Crystals of space group P3m1: densities

The following table contains calculated values: the densities of 10 crystals of space group P3m1, obtained with rev-vdW-DF2 in Quantum ESPRESSO 7.5. The mean atomic mass is included for reference. It is derived from the formula, not from the calculations.

\begin{tabular}{lrr}
\hline
crystal & mean atomic mass (u) & density (g/cm³) \\
\hline
Si5GeC4 & 26.11 & 3.44 \\
In2B4PN5 & 31.16 & 4.58 \\
Si4Ge3Sn2C3 & 50.31 & 4.78 \\
SiGe5C2 & 51.91 & 5.20 \\
In2Hg3S6 & 93.07 & 6.09 \\
Nb2Mo2Se7S & 80.21 & 6.35 \\
Sn2Te5SeC & 107.38 & 6.41 \\
Hf3NbTe6Se2 & 129.33 & 7.66 \\
WMoTeSe3 & 107.38 & 8.21 \\
GePb6C5 & 114.66 & 9.16 \\
\hline
\end{tabular}

A tendency can be seen in the table: a higher mean atomic mass mostly comes with a higher density. In2Hg3S6 and Nb2Mo2Se7S form an exception: with mean atomic mass values of 93.07 u and 80.21 u, the density of In2Hg3S6 (6.09 g/cm³) is lower than that of Nb2Mo2Se7S (6.35 g/cm³). The lower density of In2Hg3S6 despite its heavier atoms is explained by its larger volume per atom, 25.383 Å³ compared with 20.982 Å³ for Nb2Mo2Se7S. A mean density of 4.47 g/cm³ is found for the 3 crystals that contain silicon, compared with 6.92 g/cm³ for the rest.